## Band gap, electron affinity, mean nearest-neighbour distance and surface energy of films with (11-20) faces that contain sulfur

PBE calculations in VASP 6.6.1 give the band gap, electron affinity, mean nearest-neighbour distance and surface energy of the 10 films with (11-20) faces that contain sulfur listed here.

```
crystal             crystal structure    film  band gap (eV)  electron affinity (eV)  mean nearest-neighbour distance (Å)  surface energy (J/m²)
MgZn2SeS2(11-20)                 P3m1   4.0 Å           2.75                   3.376                               2.3293                   0.28
KLuS2(11-20)                     R-3m   8.0 Å           2.63                   2.092                               2.7329                   0.60
Zn3Cd2S5(11-20)                   R3m   4.0 Å           2.47                   3.639                               2.3319                   0.25
Mg2ZnCdS4(11-20)                 P3m1  10.1 Å           2.47                   3.708                               2.3969                   0.42
Zn5Te2Se2S(11-20)                 R3m   4.1 Å           2.44                   3.260                               2.4106                   0.17
ZnHgS2(11-20)                    P3m1   4.0 Å           2.17                   3.940                               2.3257                   0.14
ZnAlInS4(11-20)                   R3m   7.9 Å           1.47                   4.358                               2.3329                   0.31
Sn2Pb3Se3S2(11-20)               R-3m   8.6 Å           1.04                   3.531                               2.7629                   0.19
YbTlSeS(11-20)                    R3m   8.4 Å           0.94                   4.088                               2.7377                   0.26
Hg3TeSeS(11-20)                  P3m1   6.7 Å           0.73                   4.587                               2.6319                   0.12
```

Of all entries, MgZn2SeS2(11-20) has the largest band gap (2.75 eV) and Hg3TeSeS(11-20) the smallest (0.73 eV). The band gap mostly falls as the electron affinity rises: a larger electron affinity tends to mean a smaller band gap.

Against this tendency, Mg2ZnCdS4(11-20) has a larger electron affinity than Sn2Pb3Se3S2(11-20) (3.708 eV against 3.531 eV) and yet a larger band gap (2.47 eV against 1.04 eV). The mean band gap is 2.29 eV among the 6 crystals that contain zinc and 1.33 eV among the rest.